Below are 14 films that contain barium. Their band gap, electron affinity and ionisation energy come from PBE calculations run in GPAW. These values rest on structures relaxed earlier with PBEsol.

\begin{tabular}{lrrrrr}
\hline
crystal & crystal structure & film & band gap (eV) & electron affinity (eV) & ionisation energy (eV) \\
\hline
RbBa2PCl2(11-20) & P-6m2 & 6.7 Å & 0.4 & 2.04 & 2.426 \\
Ba9Sc2GaN9(0001) & – & 8 Å, Sc at the surface & 0.4 & 1.97 & 2.376 \\
BaPbS2(11-20) & R-3m & 6.5 Å & 0.6 & 2.93 & 3.496 \\
BaNaP(10-10) & P-62m & 13.6 Å & 0.6 & 1.78 & 2.372 \\
Ba3GaN3(0001) & – & 8 Å, Ga at the surface & 0.6 & 2.29 & 2.891 \\
Ba9GaIn2N9(0001) & – & 8 Å, In at the surface & 0.6 & 2.41 & 3.026 \\
BaLiGaP2(100) & I-4m2 & 4.0 Å & 1.0 & 2.58 & 3.543 \\
BaAg2S2(11-20) & P-3m1 & 6.5 Å & 1.2 & 2.74 & 3.946 \\
BaSnS2(010) & P2\_1/c & 18.0 Å & 1.7 & 1.95 & 3.674 \\
BaHfS3(11-20) & P3m1 & 8.9 Å & 1.8 & 2.45 & 4.269 \\
BaO(001) & rock salt & 16.8 Å & 2.1 & 1.00 & 3.093 \\
BaH2(010) & Pnma & 8.2 Å & 2.6 & 1.02 & 3.638 \\
BaLaYHfO6(001) & – & 9 Å, Y at the surface & 3.2 & 1.54 & 4.785 \\
BaLaScHfO6(001) & – & 9 Å, Sc at the surface & 3.6 & 2.17 & 5.816 \\
\hline
\end{tabular}

Taking only the 3 crystals that contain oxygen, the mean band gap comes to 3.0 eV, against 1.0 eV for the remaining ones. Sorting by band gap roughly sorts by ionisation energy as well, in the same direction. Compare BaO(001) and BaAg2S2(11-20): the band gap is 2.1 eV for BaO(001) and 1.2 eV for BaAg2S2(11-20), while the ionisation energy is 3.093 eV and 3.946 eV. So here the larger band gap goes with the lower ionisation energy.